## Point defects in crystals that contain palladium compared by density of states near the Fermi level, defect formation energy and maximum shift of a host atom

This table covers 7 point defects in crystals that contain palladium. It shows density of states near the Fermi level, defect formation energy and maximum shift of a host atom. Each value is a PBEsol result from VASP.

```
crystal   crystal structure                                                             defect  DOS within 0.4 eV of the Fermi level (states/eV per atom)  defect formation energy (eV)  max. shift of a host atom (Å)
Pd3Pt            Cu3Au type                                Pd-on-Pt antisite, cell of 32 atoms                                                       1.56                           0.0                           0.00
CoPd                   R-3m                                Pd-on-Co antisite, cell of 32 atoms                                                       1.18                           0.0                           0.05
FeNiPd2                P2/m  Ni-on-Pd antisite (next to 4 Fe, 2 Ni and 6 Pd), cell of 32 atoms                                                       1.04                           0.1                           0.06
Y2Pd2Pb              P4/mbm                                       Pb vacancy, cell of 29 atoms                                                       0.58                           2.4                           0.06
MgPd              CsCl type                                Mg-on-Pd antisite, cell of 32 atoms                                                       0.37                           0.0                           0.10
Ca2Pd3Ge               R-3m                                Pd-on-Ge antisite, cell of 24 atoms                                                       0.36                           0.6                           0.12
PdSe2                  Pa-3                                Se-on-Pd antisite, cell of 24 atoms                                                       0.54                           2.5                           0.15
```

Density of states near the Fermi level and maximum shift of a host atom tend to move in opposite directions. Where the density of states near the Fermi level is higher, the maximum shift of a host atom is mostly smaller. One exception is the Se-on-Pd antisite in PdSe2 compared with the Mg-on-Pd antisite in MgPd. The density of states near the Fermi level of the Se-on-Pd antisite in PdSe2 is higher (0.54 states/eV per atom against 0.37 states/eV per atom). Its maximum shift of a host atom, 0.15 Å, is still larger than the 0.10 Å of the Mg-on-Pd antisite in MgPd. Maximum shift of a host atom spans from 0.00 Å for the Pd-on-Pt antisite in Pd3Pt to 0.15 Å for the Se-on-Pd antisite in PdSe2. So the Se-on-Pd antisite in PdSe2 has the largest maximum shift of a host atom and the Pd-on-Pt antisite in Pd3Pt the smallest maximum shift of a host atom.

The defects are neutral. Their energies are for atoms exchanged with the pure elements.